**Table of basal-plane Drude plasma energy, basal-plane product of resistivity and mean free path and formation energy for crystals of two elements**

This memo covers 6 crystals of two elements. For each one the table gives the basal-plane Drude plasma energy, basal-plane product of resistivity and mean free path and formation energy, calculated with PBE in Quantum ESPRESSO 7.5.

```
crystal  structure  basal-plane Drude plasma energy (eV)  basal-plane product of resistivity and mean free path (×10⁻¹⁶ Ω m²)  formation energy (eV/atom)
WC         WC type                                   3.2                                                                 25.4                      -0.200
AgAu        P4/mmm                                   8.5                                                                  8.8                      -0.059
Al3Co        P-3m1                                   6.1                                                                  9.1                      -0.127
FeNi        P4/mmm                                   6.5                                                                  6.7                      -0.075
Al3Ru        P-3m1                                   6.5                                                                  8.8                      -0.206
CoCu       WC type                                   6.9                                                                  5.8                       0.159
```

No crystal in the table exceeds CoCu in formation energy (0.159 eV/atom), and none falls below Al3Ru (-0.206 eV/atom). I see a tendency for the basal-plane Drude plasma energy to follow the formation energy: where the formation energy is higher, the basal-plane Drude plasma energy is mostly higher too. One exception is Al3Co: its formation energy is higher than that of Al3Ru (-0.127 eV/atom against -0.206 eV/atom), yet its basal-plane Drude plasma energy is lower (6.1 eV against 6.5 eV).